The following table gives calculated volume per atom, elastic constant C44 and elastic constant C11 for 13 crystals of three elements. The calculations used SevenNet-l3i5 and were carried out in SevenNet 0.13.0.

```json
[
  {"crystal": "NaReO4", "structure": "I4_1/a", "volume per atom (Å³)": 14.9, "C44 (GPa)": 9.6, "C11 (GPa)": 43},
  {"crystal": "Al5In2Sb7", "structure": "I-4m2", "volume per atom (Å³)": 32.0, "C44 (GPa)": 18.4, "C11 (GPa)": 67},
  {"crystal": "SrCa2P2", "structure": "P-3m1", "volume per atom (Å³)": 28.8, "C44 (GPa)": 30.9, "C11 (GPa)": 72},
  {"crystal": "TiInP2", "structure": "P4/mmm", "volume per atom (Å³)": 18.6, "C44 (GPa)": 29.9, "C11 (GPa)": 140},
  {"crystal": "Ni2PtSn", "structure": "Heusler", "volume per atom (Å³)": 14.1, "C44 (GPa)": 56.2, "C11 (GPa)": 152},
  {"crystal": "ZrW2Si2", "structure": "I4/mmm", "volume per atom (Å³)": 17.3, "C44 (GPa)": 50.4, "C11 (GPa)": 193},
  {"crystal": "MgCdO2", "structure": "P4/nmm", "volume per atom (Å³)": 11.9, "C44 (GPa)": 54.6, "C11 (GPa)": 228},
  {"crystal": "SnSiO4", "structure": "P-42_1m", "volume per atom (Å³)": 10.2, "C44 (GPa)": 117.5, "C11 (GPa)": 271},
  {"crystal": "Fe2Co3Pt3", "structure": "P4mm", "volume per atom (Å³)": 12.8, "C44 (GPa)": 101.5, "C11 (GPa)": 317},
  {"crystal": "SmB5C", "structure": "P4mm", "volume per atom (Å³)": 9.7, "C44 (GPa)": 31.2, "C11 (GPa)": 328},
  {"crystal": "TiCrN2", "structure": "P4/mmm", "volume per atom (Å³)": 9.3, "C44 (GPa)": 61.9, "C11 (GPa)": 345},
  {"crystal": "AlGaO3", "structure": "R-3", "volume per atom (Å³)": 9.4, "C44 (GPa)": 86.3, "C11 (GPa)": 387},
  {"crystal": "Hf2TaC3", "structure": "P-3m1", "volume per atom (Å³)": 12.1, "C44 (GPa)": 185.3, "C11 (GPa)": 477}
]
```

In most rows, a higher elastic constant C11 is paired with a smaller volume per atom. Treat this as a tendency, not a rule. Hf2TaC3 and SmB5C go against this tendency. The elastic constant C11 of Hf2TaC3 (477 GPa) is higher than that of SmB5C (328 GPa), yet its volume per atom (12.1 Å³) is larger than the volume per atom of SmB5C (9.7 Å³).